## Calculated ionisation energy, electron affinity and band gap of films that contain cadmium

We calculate the ionisation energy, electron affinity and band gap of 10 films that contain cadmium with PBE, using CP2K 2026.2, and collect the values in the table below. A relaxation with PBEsol precedes these calculations and supplies the crystal structures.

\begin{tabular}{lrrrrr}
\hline
crystal & crystal structure & film & ionisation energy (eV) & electron affinity (eV) & band gap (eV) \\
\hline
Cd2PbS3(100) & Imm2 & 6.3 Å & 5.040 & 3.483 & 1.557 \\
ZnCd2Te2S(11-20) & P3m1 & 4.3 Å & 5.482 & 3.175 & 2.306 \\
Cd4Te2SeS(010) & Cm & 4.4 Å & 5.594 & 3.478 & 2.116 \\
ZnCdHgS3(11-20) & P3m1 & 4.0 Å & 5.931 & 3.941 & 1.989 \\
SrCd2As2(10-11) & P-3m1 & 6.8 Å & 3.836 & 3.091 & 0.745 \\
Cd2SnO4(010) & Pbam & 14.9 Å & 5.872 & 5.320 & 0.552 \\
V2CdO6(010) & C2/m & 5.3 Å & 7.006 & 4.869 & 2.137 \\
CdAs2O6(11-20) & P-31m & 9.8 Å & 7.604 & 6.140 & 1.464 \\
Cd2TeSe(11-20) & P3m1 & 8.9 Å & 5.352 & 3.716 & 1.636 \\
Cd2Hg3Te3Se2(100) & Imm2 & 6.8 Å & 4.949 & 3.949 & 1.000 \\
\hline
\end{tabular}

The table shows a tendency for the ionisation energy to increase along with the electron affinity. Cd2Hg3Te3Se2(100) departs from this tendency: its electron affinity is larger than that of Cd4Te2SeS(010) (3.949 eV against 3.478 eV), yet its ionisation energy is lower (4.949 eV against 5.594 eV).